This table gives change in volume per atom and distance to the site's neighbours for 6 point defects in crystals that contain niobium. They were computed in MACE at the MACE-MPA-0 level.

| crystal | crystal structure | defect | change in volume (%) | mean distance to neighbours (Å) |
|---|---|---|---|---|
| NaLiTaNbO6 | R3 | Pb-doped, cell of 40 atoms | 4.96 | 2.559 |
| TiNbCo4 | F-43m | Al-doped, cell of 24 atoms | 0.81 | 2.384 |
| Ta2NbGe6 | C222 | 16.7% Si | -1.95 | 2.768 |
| TaNb3As2P2 | Pmm2 | 25% S | -0.12 | 2.550 |
| Nb2SnC | P6_3/mmc | O-doped, cell of 32 atoms | 0.13 | 2.265 |
| Li2TaNbO6 | R-3 | W-doped, cell of 40 atoms | -0.05 | 1.963 |

Of all entries, Ta2NbGe6 with 16.7% Si has the largest distance to the site's neighbours (2.768 Å) and W-doped Li2TaNbO6 the smallest (1.963 Å). Sorting the crystals by change in volume per atom reveals no clear pattern in the distance to the site's neighbours.